# Maximum shift of a host atom, outward shift of the neighbours and defect formation energy, point defects in crystals that contain sulfur

The maximum shift of a host atom, outward shift of the neighbours and defect formation energy of 6 point defects in crystals that contain sulfur were calculated with AM05, using SIESTA, and are given in the table.

<table>
<tr><th>crystal</th><th>crystal structure</th><th>defect</th><th>max. shift of a host atom (Å)</th><th>mean outward shift of neighbours (Å)</th><th>defect formation energy (eV)</th></tr>
<tr><td>Bi3SbS6</td><td>–</td><td>S vacancy (site 3 of 6), sheet, cell of 29 atoms</td><td>0.232</td><td>−0.232</td><td>1.32</td></tr>
<tr><td>CdPbSeS</td><td>R3m</td><td>S-on-Pb antisite, cell of 28 atoms</td><td>0.442</td><td>−0.030</td><td>2.33</td></tr>
<tr><td>CdS</td><td>zinc blende</td><td>Cd vacancy, cell of 31 atoms</td><td>0.158</td><td>−0.158</td><td>2.73</td></tr>
<tr><td>SnS2</td><td>–</td><td>S-on-Sn antisite, sheet, cell of 36 atoms</td><td>0.128</td><td>−0.121</td><td>3.15</td></tr>
<tr><td>Mg4CdS5</td><td>R3m</td><td>Mg vacancy (site 2 of 4), cell of 29 atoms</td><td>0.043</td><td>0.027</td><td>6.08</td></tr>
<tr><td>BaPbSO6</td><td>F-43m</td><td>Ba vacancy, cell of 35 atoms</td><td>0.517</td><td>0.247</td><td>7.02</td></tr>
</table>

The highest defect formation energy belongs to the Ba vacancy in BaPbSO6 (7.02 eV), the lowest defect formation energy to the S vacancy in Bi3SbS6 (1.32 eV). A larger outward shift of the neighbours generally goes with a higher defect formation energy here, though not in every case. Compare the S-on-Pb antisite in CdPbSeS and the Cd vacancy in CdS. The S-on-Pb antisite in CdPbSeS has a larger outward shift of the neighbours (−0.030 Å vs −0.158 Å), but its defect formation energy is lower: 2.33 eV vs 2.73 eV.